Let me start with what is in the table: 11 crystals that contain bismuth and their effective hole mass, mean nearest-neighbour distance and effective electron mass, each value from a VASP calculation with r2SCAN.

```
crystal	hole mass (mₑ)	mean nearest-neighbour distance (Å)	electron mass (mₑ)
BiSbSe4 (Cmcm)	0.9	2.53	0.97
LaGe2BiO6 (R-3m)	3.8	2.01	0.70
TiPbBi2O6 (Pmm2)	1.1	2.07	0.58
YScBi2O6 (P3m1)	0.6	2.26	0.53
Sc2NbPb4BiO12 (Pmm2)	0.7	2.08	0.52
BiF3 (ReO3 type)	0.3	2.26	0.46
SrBi2O6 (P-31m)	3.8	2.17	0.41
Tl3BiSe3 (R3m)	0.4	2.88	0.38
AlBiO3 (P6_3/mmc)	1.2	1.96	0.29
Ca4BiAsO (Cmcm)	0.3	2.66	0.27
MgBiSbO6 (P4_2nm)	1.5	2.01	0.24
```

Nothing in the table has an effective electron mass above that of BiSbSe4, 0.97 mₑ, or below that of MgBiSbO6, 0.24 mₑ. Knowing the effective hole mass of one of these crystals wouldn't let us guess its effective electron mass with any confidence.